We calculated the surface energy and mean nearest-neighbour distance of 9 films that contain indium with AM05, using SIESTA, and collected the results in the table below.

```
crystal,crystal structure,film,surface energy (J/m²),mean nearest-neighbour distance (Å)
GaIn2Sb3(11-20),P3m1,9.0 Å,0.40,2.75
KInTe2(101),I4/mcm,11.3 Å,0.33,2.97
InCu2Sb(11-20),P-6m2,6.3 Å,1.04,2.56
Li3In2(10-11),R-3m,7.8 Å,0.78,2.90
InN(110),zinc blende,5.4 Å,1.40,2.11
GaIn4As4P(100),I-4m2,6.3 Å,0.59,2.58
InCoCuAu(110),F-43m,4.3 Å,1.42,2.59
InNi2Sb(100),Pmn2_1,3.8 Å,1.19,2.49
In2O3(10-11),R-3c,9.2 Å,1.50,2.09
```

Of all the crystals listed, In2O3(10-11) has the highest surface energy at 1.50 J/m², while KInTe2(101) has the lowest at 0.33 J/m². As a rule of thumb for this table, the larger the mean nearest-neighbour distance, the lower the surface energy, although the trend is not strict. For InCoCuAu(110) against InCu2Sb(11-20) it works the other way: the larger mean nearest-neighbour distance belongs to InCoCuAu(110) (2.59 Å against 2.56 Å), but the surface energy of InCoCuAu(110) is higher (1.42 J/m² against 1.04 J/m²). The mean nearest-neighbour distance barely differs between GaIn4As4P(100) (2.58 Å) and InCoCuAu(110) (2.59 Å), yet the surface energy is 0.59 J/m² for the first and 1.42 J/m² for the second.